The table gives ionisation energy, surface energy, electron affinity and minimum direct gap for 14 films with (11-20) faces, calculated with PBEsol in VASP.

```
crystal	crystal structure	film	ionisation energy (eV)	surface energy (J/m²)	electron affinity (eV)	minimum direct gap (eV)
Zn5SeS4(11-20)	R3m	7.7 Å	6.02	0.453	3.57	2.447
GaInN2(11-20)	P3m1	10.1 Å	5.43	1.356	4.70	0.737
CdSnSb2(11-20)	R3m	4.6 Å	4.95	0.352	4.26	0.801
Ag2IBr(11-20)	R3m	8.9 Å	5.89	0.072	4.19	1.702
Cd2SeS(11-20)	P3m1	4.2 Å	6.02	0.298	3.76	2.266
MgSnSb2(11-20)	R3m	4.6 Å	5.09	0.379	4.25	0.908
ZnCd2HgO4(11-20)	P3m1	6.9 Å	5.80	0.562	5.01	0.811
CsKBr2(11-20)	P-3m1	7.1 Å	5.43	0.192	1.55	3.900
TiSiC2(11-20)	P3m1	6.5 Å	4.32	2.090	3.48	0.844
Zn2TeSe(11-20)	R3m	4.1 Å	5.58	0.274	3.17	2.406
Al5As4P(11-20)	R3m	4.0 Å	5.73	0.688	3.81	2.107
ZnSiSbAs(11-20)	R3m	4.1 Å	5.22	0.532	4.32	0.919
ZnGeAs2(11-20)	R3m	8.0 Å	4.88	0.584	4.68	0.480
Ca2BrN(11-20)	R-3m	3.7 Å	2.97	0.637	1.82	1.151
```

A larger minimum direct gap tends to go with a smaller electron affinity, with some exceptions. Ag2IBr(11-20) and TiSiC2(11-20) go against this tendency. The minimum direct gap of Ag2IBr(11-20) is 1.702 eV and that of TiSiC2(11-20) is 0.844 eV, but the electron affinity of Ag2IBr(11-20), 4.19 eV, is larger than that of TiSiC2(11-20), 3.48 eV. Split by whether they contain selenium, the crystals give mean minimum direct gaps of 2.373 eV for the 3 that do and 1.305 eV for the others. Minimum direct gap ranges from 0.480 eV for ZnGeAs2(11-20) to 3.900 eV for CsKBr2(11-20).